Listed here are the density of states near the Fermi level and work function of 9 films that contain gold, as obtained from PBEsol calculations run in SIESTA. The crystal structures had been relaxed with PBE before these calculations.

| crystal | crystal structure | film | DOS within 0.2 eV of the Fermi level (states/eV per atom) | work function (eV) |
|---|---|---|---|---|
| CsNaAu2(110) | P4/mmm | 11.1 Å | 0.1 | 3.0 |
| Al3TlAu4(100) | – | 13 Å, Tl at the surface | 0.4 | 3.8 |
| Fe2CuAuBi2(001) | P-4m2 | 22.7 Å | 1.0 | 3.8 |
| In4Au(110) | Ccce | 11.4 Å | 0.4 | 3.9 |
| Al2Tl2CoAu(11-20) | R-3m | 8.4 Å | 0.6 | 4.1 |
| AlAu(100) | – | 13 Å, Al at the surface | 0.3 | 4.2 |
| NiAu(10-10) | R-3m | 6.5 Å | 1.6 | 5.1 |
| AgAu(10-11) | R-3m | 5.0 Å | 0.3 | 5.1 |
| CuAu4(10-11) | R-3m | 7.6 Å | 0.3 | 5.1 |

The density of states near the Fermi level ranges from 0.1 states/eV per atom for CsNaAu2(110) to 1.6 states/eV per atom for NiAu(10-10). Sorting the crystals by work function does not bring the density of states near the Fermi level into any recognisable order.